## Bulk modulus and elastic constant C11 of crystals of space group P-6m2

This brief covers 15 crystals of space group P-6m2. Their bulk modulus and elastic constant C11 were calculated with SevenNet-l3i5, run in SevenNet.

```
crystal	bulk modulus (GPa)	C11 (GPa)
Sr2Cd5Co5	56.9	77
Sr2NiCuAs2	58.9	112
Zn3AsP	67.7	109
Y4As2S3	68.8	103
Sc6BiSb	70.8	99
MgAu4Ge	99.2	114
Zr6BiSb	104.4	131
Sc2CdSnO6	126.1	210
Al3Co2Cu3	127.7	205
Pd4GePb	134.7	166
Ti6GaAs	138.6	166
Co12PdIr3	210.8	327
Ti2Ta3NbN6	285.0	523
PdIrRe6	348.0	491
W2MoN3	376.8	521
```

The elastic constant C11 of Ti2Ta3NbN6 is the highest in the table, at 523 GPa, and that of Sr2Cd5Co5 the lowest, at 77 GPa. As a tendency, a higher elastic constant C11 goes with a higher bulk modulus. For Sr2NiCuAs2 and Sc6BiSb the order is different: Sr2NiCuAs2 has the higher elastic constant C11 (112 GPa versus 99 GPa), while its bulk modulus (58.9 GPa) is lower than that of Sc6BiSb (70.8 GPa). A further exception is Sc2CdSnO6 against Ti6GaAs. Sc2CdSnO6 has the higher elastic constant C11 (210 GPa against 166 GPa), yet its bulk modulus, at 126.1 GPa, is lower than the 138.6 GPa of Ti6GaAs.